Crystals of the NiAs type: density and lattice parameter a

Below are 13 crystals of the NiAs type. For each one the table gives the density and lattice parameter a, as calculated with vdW-DF-C09 in SIESTA 5.4.2.

<table>
<tr><th>crystal</th><th>density (g/cm³)</th><th>a (Å)</th></tr>
<tr><td>TiSe</td><td>6.161</td><td>3.410</td></tr>
<tr><td>PdTe</td><td>9.010</td><td>4.195</td></tr>
<tr><td>MgSe</td><td>4.138</td><td>3.855</td></tr>
<tr><td>NiTe</td><td>8.611</td><td>3.992</td></tr>
<tr><td>HfN</td><td>13.882</td><td>3.132</td></tr>
<tr><td>NiAs</td><td>7.799</td><td>3.626</td></tr>
<tr><td>NiS</td><td>5.799</td><td>3.413</td></tr>
<tr><td>MoN</td><td>9.123</td><td>2.904</td></tr>
<tr><td>MgO</td><td>3.456</td><td>2.946</td></tr>
<tr><td>PdBi</td><td>11.598</td><td>4.280</td></tr>
<tr><td>TiS</td><td>4.572</td><td>3.224</td></tr>
<tr><td>TiN</td><td>5.457</td><td>2.920</td></tr>
<tr><td>ZrN</td><td>7.332</td><td>3.170</td></tr>
</table>

- The table spans density values from 3.456 g/cm³ for MgO up to 13.882 g/cm³ for HfN.
- There is no obvious link between lattice parameter a and density among these crystals.
- A similar lattice parameter a does not guarantee a similar density. For MoN the values are 2.904 Å and 9.123 g/cm³, for MgO they are 2.946 Å and 3.456 g/cm³.
- The 3 crystals that contain titanium have a mean density of 5.397 g/cm³. The rest average 8.075 g/cm³.
- Consider the series TiN 5.457 g/cm³, ZrN 7.332 g/cm³, HfN 13.882 g/cm³, where one element moves down its group. Each step raises the density.